### Point defects in crystals that contain aluminium and their calculated change in volume per atom and distance to the site's neighbours

Calculated values of the change in volume per atom and distance to the site's neighbours are reported for 14 point defects in crystals that contain aluminium. All calculations were performed with the chgnet package at the CHGNet 0.3.0+D3(BJ) level.

```
crystal      crystal structure                      defect  change in volume (%)  mean distance to neighbours (Å)
Al3AsP2                   P3m1  Te-doped, cell of 54 atoms                  1.00                             2.69
MnAl2Te4                 I-42m  Ge-doped, cell of 28 atoms                 −0.59                             2.69
Al5GaP2N4                 P31m                    6.67% Pb                  3.13                             2.50
Al2SeS                   P-6m2  As-doped, cell of 32 atoms                  1.38                             2.38
ScAlO3                    Pnma                    4.17% As                  4.89                             2.37
Al4In3As7                  R3m   P-doped, cell of 42 atoms                 −0.72                             2.36
AlInO3                     R32  Pb-doped, cell of 40 atoms                  1.09                             2.30
Al2O3                     R-3c                     8.33% P                  9.17                             2.25
LuYAl2O6                  Imm2  Hf-doped, cell of 40 atoms                  0.54                             2.10
Al2Ga4As3P3                 Cm   C-doped, cell of 36 atoms                 −2.35                             2.01
Al7InN8                   P3m1                     3.12% C                  0.35                             1.93
Al5BN6                      R3  Fe-doped, cell of 48 atoms                  0.11                             1.92
CsAlO2                   Fd-3m  Zn-doped, cell of 32 atoms                  2.89                             1.91
AlGaO3                     R32  Si-doped, cell of 40 atoms                 −0.22                             1.84
```

The changes in volume per atom are not ordered in any evident manner by the distances to the site's neighbours.